Results for crystals that contain nitrogen: formation energies

Below are 11 crystals that contain nitrogen. Their formation energies come from calculations with PBEsol, run in Quantum ESPRESSO. The mean atomic mass is not a calculated result. It follows directly from the formula of each crystal.

| crystal | mean atomic mass (u) | formation energy (eV/atom) |
|---|---|---|
| Ta2Nb2CN2 (Pmm2) | 84.0 | −0.978 |
| Hf3WMo2N6 (P-62m) | 82.9 | −1.031 |
| Ga2In4As3N3 (Cm) | 72.1 | 0.005 |
| Al3Sb3As4N2 (P3m1) | 64.5 | 0.065 |
| Al3In3As4N2 (P3m1) | 62.8 | −0.143 |
| Zr2TiMo2N5 (R-3m) | 49.2 | −1.284 |
| YScInN3 (Cmcm) | 48.5 | −1.229 |
| Fe4N (Pm-3m) | 47.5 | −0.113 |
| Ga3As2N5 (I-4m2) | 42.9 | 0.155 |
| GaBAsN (Pmn2_1) | 42.4 | −0.293 |
| ZnSi2GeN4 (I-4) | 31.3 | −0.543 |

The highest formation energy in this set belongs to Ga3As2N5, and the lowest formation energy belongs to Zr2TiMo2N5. Their values are 0.155 eV/atom and −1.284 eV/atom. Knowing the formation energy of a crystal here tells us little about its mean atomic mass. The two are not clearly related. The 5 crystals that contain arsenic have a mean formation energy of −0.042 eV/atom. For the rest, the mean is −0.863 eV/atom.